**Calculated degree of spin polarisation near the Fermi level and maximum atomic spin moment for crystals that contain ruthenium**

Calculated values of the degree of spin polarisation near the Fermi level and maximum atomic spin moment for 20 crystals that contain ruthenium are collected in the table. The calculations used PBE in SIESTA.

```
crystal	degree of spin polarisation (%)	max. spin moment of an atom (μB)
Co3RuSi4 (R3)	48	0.277
Co3Rh2Ru (P3m1)	14	1.757
LaRu2BiO6 (R3)	68	0.813
FeRuBi2O6 (R3)	40	3.716
Sr2HfRuO6 (P4/mmm)	57	1.311
TaRuPb2O6 (P4/mmm)	55	0.769
Co2Ir2Ru (I4/mmm)	23	1.644
Co3Cu2Ru (P3m1)	27	1.661
Ba2ZrRuO6 (P4/mmm)	36	1.375
Ru2SnPbO6 (P4/mmm)	6	1.011
CoRu (CsCl type)	43	1.450
LaRu3Sn2 (P6/mmm)	19	0.361
Co3Ir2Ru (P3m1)	10	1.713
Ag2Ir3Ru5 (Cmmm)	0	0.470
CoNiRu (P3m1)	19	1.556
ScRu2BiO6 (R3)	56	0.739
RuBiO3 (cubic perovskite)	47	0.776
NiAg2Ru (P4/mmm)	31	1.096
RuBC (P-6m2)	7	0.870
Sr2ZrRuO6 (C2/m)	98	1.345
```

For the maximum atomic spin moment, the extremes are FeRuBi2O6 at 3.716 μB and Co3RuSi4 at 0.277 μB. The degree of spin polarisation near the Fermi level and the maximum atomic spin moment show no clear relation in this table.